### Films that contain ruthenium, with computed mean nearest-neighbour distance, density of states near the Fermi level and surface energy

The table below lists the mean nearest-neighbour distance, density of states near the Fermi level and surface energy of 16 films that contain ruthenium, as calculated with r2SCAN in VASP.

```
crystal         crystal structure    film  mean nearest-neighbour distance (Å)  DOS within 0.2 eV of the Fermi level (states/eV per atom)  surface energy (J/m²)
NiRuMo(001)                  C2/m   6.0 Å                                 2.40                                                       1.10                   3.10
RuO2(100)                  rutile   6.7 Å                                 1.91                                                       0.61                   1.78
PtRu(11-20)               WC type   6.9 Å                                 2.58                                                       1.44                   2.46
NiRuSiGe(100)                P2_1  13.9 Å                                 2.36                                                       0.42                   2.06
RuWO4(100)                   Cmmm  13.5 Å                                 1.92                                                       0.57                   1.55
Al6CuRu2(100)                C2/m  12.5 Å                                 2.56                                                       0.36                   1.70
NiPtRu2(110)                 Pmmm   6.5 Å                                 2.52                                                       1.37                   2.12
Ti2CuRu(110)               P4/mmm   8.6 Å                                 2.57                                                       0.84                   2.09
AgRu(11-20)                  R-3m   5.4 Å                                 2.59                                                       1.35                   1.65
GaRu3(100)                 I4/mmm   5.6 Å                                 2.59                                                       1.46                   2.61
YRu2Si2(100)               I4/mmm   4.1 Å                                 2.45                                                       0.92                   2.36
IrRu(11-20)                  R-3m   8.1 Å                                 2.58                                                       1.34                   3.17
Al4CuRu(11-20)               R-3m   6.1 Å                                 2.45                                                       0.59                   1.49
IrRuO4(010)                  Cmmm   9.5 Å                                 1.94                                                       0.54                   1.59
RuAs(001)                    Pnma  12.7 Å                                 2.45                                                       0.67                   1.55
IrRu3(100)                   Imm2   5.4 Å                                 2.52                                                       1.39                   3.54
```

The surface energy ranges from 1.49 J/m² for Al4CuRu(11-20) to 3.54 J/m² for IrRu3(100). The density of states near the Fermi level and the surface energy are seen to rise together in most cases, so that crystals with a higher density of states near the Fermi level tend to show a higher surface energy.

An exception to this is found in RuAs(001) and NiRuSiGe(100). The density of states near the Fermi level of RuAs(001) is higher (0.67 states/eV per atom against 0.42 states/eV per atom), yet its surface energy is lower, at 1.55 J/m² compared with 2.06 J/m². A further exception is given by AgRu(11-20) and Ti2CuRu(110): AgRu(11-20) has the higher density of states near the Fermi level (1.35 states/eV per atom against 0.84 states/eV per atom), yet its surface energy of 1.65 J/m² is lower than the 2.09 J/m² found for Ti2CuRu(110). The table may be divided into the 3 crystals that contain iridium and the others. The mean surface energy is 2.77 J/m² in the first group and 2.04 J/m² in the second.